We calculated the mean nearest-neighbour distance and density for 16 crystals of space group I4/mmm and collected the results in the table below. The method was SevenNet-l3i5, and the program was SevenNet.

```
crystal	mean nearest-neighbour distance (Å)	density (g/cm³)
Cu2Pt2TeS3	2.516	9.038
HfCo2Si2	2.368	8.745
Pb4SeS3	3.005	7.485
Sr3Hf2O7	2.201	6.763
Ti3Cu4	2.594	6.750
SnPb2S3	2.955	6.602
Zn2SnO3	2.140	6.486
BaCdSb2	3.208	6.181
CrN	2.074	6.102
CaAg2P2	2.567	5.522
Sr2ZrO4	2.189	4.904
CoNi3Si8	2.329	4.837
SrLi2Nb2O7	2.063	4.462
Ca2VO4	2.029	3.700
Mg2SiO4	1.823	3.562
V2O5	1.814	2.669
```

Of all the crystals, Cu2Pt2TeS3 had the highest density (9.038 g/cm³), while V2O5 had the lowest (2.669 g/cm³). When we sorted the crystals by mean nearest-neighbour distance, the density mostly rose along with it: where the mean nearest-neighbour distance was larger, the density was usually higher too. The trend breaks for BaCdSb2 and HfCo2Si2. Although the mean nearest-neighbour distance of BaCdSb2 is larger (3.208 Å, compared with 2.368 Å for HfCo2Si2), the density of BaCdSb2 is lower (6.181 g/cm³, compared with 8.745 g/cm³). The mean nearest-neighbour distance alone did not fix the density. For example, HfCo2Si2 (2.368 Å) and CoNi3Si8 (2.329 Å) were very close in mean nearest-neighbour distance, but their density values, 8.745 g/cm³ and 4.837 g/cm³, were clearly apart.